## Density of states near the Fermi level, change in volume per atom, distance to the site's neighbours and substitution energy for a set of bismuth-doped crystals

The table lists density of states near the Fermi level, change in volume per atom, distance to the site's neighbours and substitution energy for 15 bismuth-doped crystals. All values were calculated with PBEsol in VASP.

```
crystal      crystal structure                                                                defect  DOS within 0.4 eV of the Fermi level (states/eV per atom)  change in volume (%)  mean distance to neighbours (Å)  substitution energy (eV)
ZrTi2N3                  P-3m1                                            Bi-doped, cell of 24 atoms                                                      0.368                   3.3                             2.36                      7.89
Ti2NbN3                 I4/mmm                                            Bi-doped, cell of 30 atoms                                                      0.440                   4.3                             2.29                      7.48
Ta2WMo2C5                 P3m1                                            Bi-doped, cell of 40 atoms                                                      0.402                   2.3                             2.41                      7.25
Zr2Hf2CN3                 P3m1                                            Bi-doped, cell of 32 atoms                                                      0.263                   2.2                             2.43                      6.93
LiMoC2                    R-3m                                            Bi-doped, cell of 28 atoms                                                      0.467                   6.1                             2.35                      6.74
TaNb2N3                  P-6m2  Bi-doped, +1.5% biaxial strain in the (0001) plane, cell of 24 atoms                                                      0.204                   1.8                             2.42                      6.65
Zr2TaNbN4                 Pmm2                                            Bi-doped, cell of 32 atoms                                                      0.340                   3.0                             2.39                      6.39
NbO                      Pm-3m                                            Bi-doped, cell of 24 atoms                                                      0.393                   3.8                             2.30                      4.53
Nb2AsC                P6_3/mmc                                            Bi-doped, cell of 32 atoms                                                      0.374                   1.9                             2.80                      2.30
Si2Ge3C                     Cm                                            Bi-doped, cell of 36 atoms                                                      0.143                   2.2                             2.30                      1.76
GeSb2Te2Se2               R-3m                                            Bi-doped, cell of 28 atoms                                                      0.379                   1.4                             3.03                      0.71
Si3Ge3SnC                 Pmm2                                            Bi-doped, cell of 32 atoms                                                      0.228                   0.7                             2.70                      0.66
OsO2                  P4_2/mnm                                            Bi-doped, cell of 24 atoms                                                      0.560                   5.1                             2.22                      0.23
PtTeSe                      Cm                                            Bi-doped, cell of 27 atoms                                                      0.354                   1.0                             2.75                      0.15
GeSb2Te4                  R-3m                                            Bi-doped, cell of 28 atoms                                                      0.425                   0.8                             3.14                     -0.02
```

Crystals with a larger change in volume per atom mostly have a smaller distance to the site's neighbours. Compare Bi-doped GeSb2Te2Se2 with Bi-doped Si3Ge3SnC. Bi-doped GeSb2Te2Se2 has the larger change in volume per atom, 1.4 % against 0.7 %, and still its distance to the site's neighbours of 3.03 Å is larger than the 2.70 Å of Bi-doped Si3Ge3SnC. The tendency also fails for Bi-doped ZrTi2N3 and Bi-doped Si2Ge3C. Although Bi-doped ZrTi2N3 has the larger change in volume per atom of the two (3.3 % versus 2.2 %), its distance to the site's neighbours is larger: 2.36 Å against 2.30 Å. The change in volume per atom is largest for Bi-doped LiMoC2 and smallest for Bi-doped Si3Ge3SnC, at 6.1 % and 0.7 % respectively. Averaged over the 3 crystals that contain tellurium, the change in volume per atom is 1.1 %. The remaining crystals average 3.1 %. Defect energies here are for neutral defects, with atoms exchanged with the pure elements.